**Computed values: change in volume per atom and distance to the site's neighbours of point defects in crystals that contain indium**

Here we look at 12 point defects in crystals that contain indium. For each one, the table gives the change in volume per atom and distance to the site's neighbours as calculated with PBEsol using CP2K.

| crystal | crystal structure | defect | change in volume (%) | mean distance to neighbours (Å) |
|---|---|---|---|---|
| Ga3InN4 | P3m1 | 8.33% Sn | 2.99 | 2.1167 |
| In2AsN | R3m | O-doped, −2% biaxial strain in the (0001) plane, cell of 28 atoms | 0.11 | 2.3239 |
| InAgSe2 | I-42d | Si-doped, cell of 40 atoms | -1.07 | 2.3536 |
| AlInAsP | Pmm2 | Ge-doped, cell of 24 atoms | 0.77 | 2.4639 |
| InCuSe2 | I-42d | Pd-doped, cell of 32 atoms | -1.87 | 2.4777 |
| AlInSbAs | P3m1 | Zn-doped, cell of 36 atoms | -0.74 | 2.5898 |
| InAs | wurtzite | Cd-doped, cell of 36 atoms | -0.22 | 2.6398 |
| Ga3InSb4 | P-43m | Ge-doped, cell of 32 atoms | -0.37 | 2.7347 |
| InCdSbTe | R3m | Bi-doped, cell of 28 atoms | 0.70 | 2.9026 |
| AlGaIn2Sb4 | Pmm2 | Pb-doped, cell of 32 atoms | 1.24 | 2.9666 |
| GaInTe2 | I4/mcm | Cd-doped, cell of 32 atoms | -1.26 | 3.4225 |
| InMo3Te3 | P6_3/m | Pb-doped, cell of 28 atoms | -0.47 | 3.5029 |

Looking down the column, Pb-doped InMo3Te3 has the largest distance to the site's neighbours in the table (3.5029 Å), while Ga3InN4 with 8.33% Sn has the smallest (2.1167 Å). A first guess might be that distance to the site's neighbours and change in volume per atom go together, but in this table they show no clear relation. Of the crystals listed, 3 contain tellurium. Their mean distance to the site's neighbours is 3.2760 Å, while the others have a mean of 2.5185 Å.